Computed mean nearest-neighbour distance, band gap and ionisation energy of films that contain oxygen

Calculated values (PBEsol, VASP 6.6.1) of the mean nearest-neighbour distance, band gap and ionisation energy are listed for 7 films that contain oxygen.

\begin{tabular}{lrrrrr}
\hline
crystal & crystal structure & film & mean nearest-neighbour distance (Å) & band gap (eV) & ionisation energy (eV) \\
\hline
HfSiO4(100) & P4/nbm & 10.1 Å & 1.745 & 3.93 & 7.532 \\
TiO2(001) & Pnma & 9.0 Å & 1.839 & 2.62 & 6.643 \\
MnWO4(001) & P2/c & 10.0 Å & 1.862 & 0.88 & 5.326 \\
MgTiO3(0001) & R-3 & 13.9 Å & 1.893 & 3.54 & 5.934 \\
KIO3(010) & P2\_1/m & 6.4 Å & 1.978 & 4.00 & 6.640 \\
KScO2(11-20) & R-3m & 4.8 Å & 2.207 & 2.25 & 3.642 \\
La2SO2(11-20) & P-3m1 & 4.0 Å & 2.330 & 2.84 & 4.607 \\
\hline
\end{tabular}

Ionisation energy: maximum 7.532 eV (HfSiO4(100)), minimum 3.642 eV (KScO2(11-20)). Crystals with a higher ionisation energy mostly have a smaller mean nearest-neighbour distance. This does not hold for KIO3(010) and MnWO4(001). The ionisation energy of KIO3(010), 6.640 eV, exceeds the 5.326 eV of MnWO4(001), but the mean nearest-neighbour distance of KIO3(010) is larger: 1.978 Å against 1.862 Å.